This table holds calculated values of net spin moment per atom and volume per atom for 15 crystals that contain palladium. The calculations used PBE+U and were run in VASP. Unlike the other columns, the mean atomic mass comes from the formula and not from the calculations.

```
crystal      structure  net moment per atom (μB)  volume per atom (Å³)  mean atomic mass (u)
Gd6CdPd7           R-3                     3.145                  22.1                   129
Gd2Pd2Sn        P4/mbm                     2.922                  22.9                   129
Gd3GaPd5          Imma                     2.422                  20.2                   119
Eu3BePd8      P6_3/mmc                     1.754                  19.1                   110
GdPd3P          P4/nmm                     1.425                  17.9                   101
Eu6Pd6P17        I-43m                     1.413                  20.1                    72
GdGa2Pd3        P6/mmm                     1.220                  18.4                   103
MnPdBO4           Pnma                     0.572                  13.7                    34
LiFePdF6         P-31c                     0.333                  12.1                    31
GdCoPd12         Fm-3c                     0.173                  17.1                   107
Co5PdO8           R-3m                     0.071                  10.7                    38
VPd2O4        P4_2/mbc                     0.000                  15.1                    47
LiFePd2O4       P4/nmm                     0.000                  12.6                    42
Eu2AuPd3Si4      P-4m2                     0.000                  18.7                    93
Sr3CrPdO6         C2/c                     0.000                  14.3                    47
```

Gd2Pd2Sn reaches the largest volume per atom in the table (22.9 Å³), while Co5PdO8 has the smallest (10.7 Å³). Crystals with a larger volume per atom mostly have a higher mean atomic mass as well. An exception appears between Eu6Pd6P17 (volume per atom 20.1 Å³, mean atomic mass 72 u) and GdCoPd12 (volume per atom 17.1 Å³, mean atomic mass 107 u). The volume per atom is larger for Eu6Pd6P17, but its mean atomic mass is lower. Crystals that contain oxygen (5 in the table) reach a mean volume per atom of 13.3 Å³, compared with 18.9 Å³ for the rest. For Gd3GaPd5 the volume per atom is 20.2 Å³ and the mean atomic mass 119 u. For Eu6Pd6P17 the values are 20.1 Å³ and 72 u, close in the first and clearly different in the second.